Each row below is one of 9 crystals of space group P4/mmm that contain sulfur, with its elastic constant C33, lattice parameter a and elastic constant C13 as calculated by VASP 6.6.1 using LDA.

```
crystal	C33 (GPa)	a (Å)	C13 (GPa)
Cd2SeS	147.0	3.87	54.3
Pb2SeS	156.2	4.21	13.8
Zn2SeS	158.0	3.61	67.9
Sn2SeS	159.3	4.11	13.5
K2TaNbS6	191.8	4.78	43.0
Ge2SeS	205.0	3.83	7.8
CaNbSO2	240.7	3.94	40.7
BaNbSO2	253.6	4.12	47.9
NaTaSO2	276.4	3.90	40.0
```

The lattice parameter a does not follow the elastic constant C13 in any obvious pattern within this set. The largest lattice parameter a in this set belongs to K2TaNbS6 (4.78 Å). The smallest belongs to Zn2SeS (3.61 Å). The 3 crystals that contain niobium have a mean lattice parameter a of 4.28 Å. The others average 3.92 Å. In the series Ge2SeS 3.83 Å, Sn2SeS 4.11 Å, Pb2SeS 4.21 Å, only one element changes, moving down its group, and the lattice parameter a rises at each step.